Results for point defects in crystals that contain indium: maximum shift of a host atom and outward shift of the neighbours

Listed below are the maximum shift of a host atom and outward shift of the neighbours of 18 point defects in crystals that contain indium, as calculated with PET-OMat-S using UPET.

| crystal | crystal structure | defect | max. shift of a host atom (Å) | mean outward shift of neighbours (Å) |
|---|---|---|---|---|
| Al2In2BiP3 | Pm | Bi-on-In antisite (next to 1 Bi and 3 P), cell of 32 atoms | 0.24 | 0.19 |
| Al3In5N8 | Cm | In vacancy (site 3 of 5), cell of 31 atoms | 0.21 | 0.17 |
| Sc2InN3 | Immm | Sc vacancy, cell of 29 atoms | 0.17 | 0.17 |
| Al3Ga3In2N8 | Pm | In vacancy (site 1 of 2), cell of 31 atoms | 0.18 | 0.16 |
| In4SbAsP2 | P-4m2 | Sb-on-As antisite, −0.75% biaxial strain in the (001) plane, cell of 32 atoms | 0.13 | 0.13 |
| InBiO3 | R32 | Bi-on-In antisite, cell of 30 atoms | 0.32 | 0.12 |
| AlGaInP3 | P3m1 | Ga-on-P antisite (next to 1 Al and 3 Ga), cell of 24 atoms | 0.15 | 0.10 |
| InCuSe2 | I-42d | Se vacancy, cell of 31 atoms | 0.60 | 0.05 |
| AlGaInAs3 | P3m1 | As-on-In antisite, cell of 24 atoms | 0.08 | 0.00 |
| InCuO2 | R-3m | Cu-on-In antisite, cell of 28 atoms | 0.06 | -0.05 |
| Al5InAs6 | Cm | As vacancy (site 6 of 6), cell of 23 atoms | 0.70 | -0.10 |
| Al5In3Sb8 | Pm | Al-on-Sb antisite (site 8 of 8), cell of 32 atoms | 0.17 | -0.11 |
| AlIn3As2P2 | Pm | Al vacancy, cell of 31 atoms | 0.41 | -0.14 |
| Ga3In2Sb5 | R3m | Ga-on-Sb antisite (site 1 of 5), cell of 30 atoms | 0.18 | -0.15 |
| InAs | zinc blende | As vacancy, cell of 31 atoms | 0.17 | -0.17 |
| In3Sb2P | Imm2 | P-on-Sb antisite, cell of 30 atoms | 0.23 | -0.21 |
| YAl2InN4 | P-42m | Al-on-Y antisite, cell of 32 atoms | 0.25 | -0.25 |
| Ga5InSb4As2 | P3m1 | Sb vacancy (site 4 of 4), cell of 35 atoms | 0.45 | -0.27 |

The maximum shift of a host atom does not follow the outward shift of the neighbours in any clear way for these crystals. The maximum shift of a host atom is largest for the As vacancy in Al5InAs6 (0.70 Å) and smallest for the Cu-on-In antisite in InCuO2 (0.06 Å).